# Results for point defects in crystals that contain aluminium: density of states near the Fermi level, outward shift of the neighbours and maximum shift of a host atom

We look at 7 point defects in crystals that contain aluminium in this table. The density of states near the Fermi level, outward shift of the neighbours and maximum shift of a host atom were calculated with r2SCAN+D3(BJ)-ATM, using the unnamed plane-wave code.

| crystal | crystal structure | defect | DOS within 0.4 eV of the Fermi level (states/eV per atom) | mean outward shift of neighbours (Å) | max. shift of a host atom (Å) |
|---|---|---|---|---|---|
| AlAg | R-3m | Ag vacancy, cell of 31 atoms | 0.307 | -0.04 | 0.05 |
| Al8Mo3 | C2/m | Al vacancy (site 1 of 4), cell of 32 atoms | 0.324 | -0.05 | 0.25 |
| ThAl2Au2 | P4/nmm | Au-on-Th antisite, cell of 30 atoms | 0.401 | 0.01 | 0.11 |
| La2Al2I | P6_3/mmc | La vacancy, cell of 39 atoms | 0.446 | 0.01 | 0.04 |
| ZrAl3 | I4/mmm | Al vacancy (site 3 of 3), cell of 39 atoms | 0.279 | -0.01 | 0.05 |
| TiTaAlC | P6_3mc | Ti vacancy, cell of 31 atoms | 0.334 | 0.07 | 0.08 |
| AlCu3 | Fm-3m | Cu vacancy (next to 4 Al and 4 Cu), cell of 31 atoms | 0.270 | -0.10 | 0.14 |

The Ti vacancy in TiTaAlC has the largest outward shift of the neighbours in the table, at 0.07 Å. The Cu vacancy in AlCu3 has the smallest outward shift of the neighbours, at -0.10 Å. In most cases a higher density of states near the Fermi level goes with a larger outward shift of the neighbours. Take the Al vacancy in Al8Mo3 and the Al vacancy in ZrAl3. The density of states near the Fermi level of the Al vacancy in Al8Mo3 is higher, 0.324 states/eV per atom against 0.279 states/eV per atom. But its outward shift of the neighbours is smaller, -0.05 Å against -0.01 Å.